Computed maximum lasting d-shell moment, maximum instantaneous d-shell moment and Sommerfeld coefficient of crystals that contain iron

Here are maximum lasting d-shell moment, maximum instantaneous d-shell moment and Sommerfeld coefficient for 8 crystals that contain iron. The calculations used PBEsol+DMFT and were carried out in w2dynamics. The input structures had been relaxed with r2SCAN. The calculations assume a paramagnet at 600 K. The column of mean atomic mass comes from the chemical formula alone.

| crystal | structure | max. lasting moment of a d shell (μB) | mean atomic mass (u) | max. instantaneous moment of a d shell (μB) | Sommerfeld coefficient γ (mJ/(K²·mol of atoms)) |
|---|---|---|---|---|---|
| Fe3As | P6_3/mmc | 1.8 | 60.6 | 2.36 | 36.551 |
| Fe3Ge | P6_3/mmc | 1.6 | 60.0 | 2.24 | 28.398 |
| FeSn2 | I4/mcm | 1.5 | 97.8 | 2.16 | 19.595 |
| FeGePb | Pbcm | 1.6 | 111.9 | 2.25 | 18.859 |
| TiGa5Fe2 | I4/mmm | 1.7 | 63.5 | 2.27 | 15.362 |
| AlFe6SnC2 | Fm-3m | 0.9 | 50.5 | 1.92 | 11.759 |
| Fe4C3O | R-3m | 1.3 | 34.4 | 2.13 | 9.114 |
| Ba2FeBiO6 | Fm-3m | 3.3 | 63.5 | 3.53 | 0.390 |

The maximum instantaneous d-shell moment ranges from 1.92 μB for AlFe6SnC2 to 3.53 μB for Ba2FeBiO6. A larger maximum lasting d-shell moment tends to go with a larger maximum instantaneous d-shell moment.